A table of crystals of two elements with their formation energy, elastic constant C12 and Fermi velocity

We consider 10 crystals of two elements. Their formation energy, elastic constant C12 and Fermi velocity, given in the table, are results of PBEsol calculations carried out in VASP 6.6.1.

```
crystal,formation energy (eV/atom),C12 (GPa),mean Fermi velocity (×10⁵ m/s)
LiTl (CsCl type),-0.2583,26,13.2
PtPb2 (fluorite),-0.1548,64,8.7
Rh2Sb (antifluorite),-0.2934,139,7.1
Li2Pb (antifluorite),-0.0263,23,6.7
CaSi2 (P6/mmm),-0.3647,98,6.6
ZrIr3 (Cu3Au type),-0.7497,227,5.2
MnAl3 (Cu3Au type),-0.1324,81,4.3
HfPt2 (I4/mmm),-1.0378,233,4.1
InPt3 (Cu3Au type),-0.3731,194,3.9
Fe3Pd (Fm-3m),0.1146,177,2.5
```

The elastic constant C12 is highest for HfPt2, which reaches 233 GPa, and lowest for Li2Pb, which has 23 GPa. A higher formation energy is generally accompanied by a lower elastic constant C12 in this table. The tendency does not hold in every case. Compare Fe3Pd and LiTl: the former has the higher formation energy (0.1146 eV/atom against -0.2583 eV/atom), but its elastic constant C12 is higher (177 GPa against 26 GPa).